# Crystals of space group R32: mean nearest-neighbour distance, formation energy and density

We calculated the mean nearest-neighbour distance, formation energy and density of 17 crystals of space group R32 with PBEsol. The calculations were run in SIESTA 5.4.2. The results are in the table. The mean atomic mass is not a calculated result. It follows from the formula.

```
crystal,mean nearest-neighbour distance (Å),mean atomic mass (u),formation energy (eV/atom),density (g/cm³)
Pb5Sb,3.47,193,0.020,10.593
Au5Sn,2.91,184,-0.070,16.872
InAg5,2.89,109,-0.053,10.339
Ag5As,2.87,102,0.053,9.904
Sr3LaSi8,2.66,52,-0.471,3.808
Sr3CaSi8,2.64,44,-0.455,3.236
InCu5,2.58,72,0.054,9.251
Cu5As,2.56,65,0.054,8.926
ScBiO3,2.17,60,-2.492,7.167
LaV2BiO6,2.06,55,-2.499,7.725
GaAg3O3,1.97,63,-0.487,7.296
SrZrAl2O6,1.96,33,-3.171,5.325
Mn3Au3O8,1.92,63,-0.783,8.523
AlGaO3,1.90,29,-2.508,5.182
Co3Au3O8,1.89,64,-0.415,9.151
GaCu3O3,1.87,44,-0.555,6.505
YGa3B4O12,1.52,27,-2.462,4.573
```

There is a trend in the table. Crystals with a higher density tend to have a higher mean atomic mass. SrZrAl2O6 does not fit the trend when compared with Sr3LaSi8. It has the higher density of the two (5.325 g/cm³ and 3.808 g/cm³). However, its mean atomic mass is lower (33 u and 52 u).

Sr3LaSi8 has heavier atoms than SrZrAl2O6, but it is less dense. The reason is that its atoms take up more room. The volume per atom is 22.76 Å³ for Sr3LaSi8 and 10.25 Å³ for SrZrAl2O6. The highest density belongs to Au5Sn, with 16.872 g/cm³. The lowest density belongs to Sr3CaSi8, with 3.236 g/cm³. The 3 crystals that contain strontium have a mean density of 4.123 g/cm³. For the rest, the mean is 8.715 g/cm³.

Not all of these crystals may be possible to make. Calculations like these cannot tell. Some exist only on paper.